## Results for films that contain oxygen: minimum direct gap and electron affinity

For 8 films that contain oxygen, the minimum direct gap and electron affinity were calculated in VASP with r2SCAN+rVV10, and the table collects the results. The structures had been relaxed beforehand with PBEsol.

```
crystal	crystal structure	film	minimum direct gap (eV)	electron affinity (eV)
SnSiO4(100)	P-42_1m	8.9 Å	2.519	5.287
TiO2(001)	I4_1/amd	12.0 Å	2.131	4.724
SiO2(0001)	P3_121	10.9 Å	4.345	4.404
Li2SnO3(100)	Cmc2_1	5.0 Å	3.020	3.521
LiHC2O2(010)	P-1	4.7 Å	3.240	3.308
LuNbO4(001)	P2/c	5.2 Å	4.420	3.208
Al2Ge2O7(001)	C2/c	4.6 Å	3.937	3.032
RbSO2F(001)	P2_1/m	20.4 Å	4.476	2.120
```

Of all entries, the minimum direct gap was largest for RbSO2F(001) (4.476 eV) and smallest for TiO2(001) (2.131 eV). On the whole, the minimum direct gap fell as the electron affinity rose, though not in every case. One exception was SiO2(0001): its electron affinity was larger than that of LiHC2O2(010) (4.404 eV against 3.308 eV), yet its minimum direct gap was larger (4.345 eV against 3.240 eV).